## Calculated volume per atom and lattice parameter b of crystals of space group C222 that contain oxygen

With MACE-MPA-0+D3(BJ) in MACE, the volume per atom and lattice parameter b were calculated for 13 crystals of space group C222 that contain oxygen, and the table collects the results.

| crystal | volume per atom (Å³) | b (Å) |
|---|---|---|
| Zr2GeO6 | 22.8 | 10.187 |
| Hf2GeO6 | 21.9 | 10.063 |
| Ti2GeO6 | 18.9 | 9.679 |
| ZrSi2O6 | 17.3 | 10.030 |
| HfSi2O6 | 16.9 | 9.871 |
| ZrSi4GeO12 | 15.9 | 9.386 |
| TiSi2O6 | 15.7 | 9.477 |
| Y2TaNbO8 | 15.0 | 11.223 |
| Si2GeO6 | 14.6 | 9.058 |
| Zr3HfO8 | 14.6 | 10.684 |
| ZrHf2TiO8 | 13.6 | 10.390 |
| Zr2HfGeO8 | 13.5 | 10.413 |
| GeC2O6 | 10.6 | 8.339 |

Across these crystals, the volume per atom gives no clear indication of the lattice parameter b. No crystal in the table exceeds the volume per atom of Zr2GeO6 (22.8 Å³), and none falls below that of GeC2O6 (10.6 Å³). In the series Ti2GeO6 18.9 Å³, Zr2GeO6 22.8 Å³, Hf2GeO6 21.9 Å³, one element descends its group while the volume per atom changes direction along the way.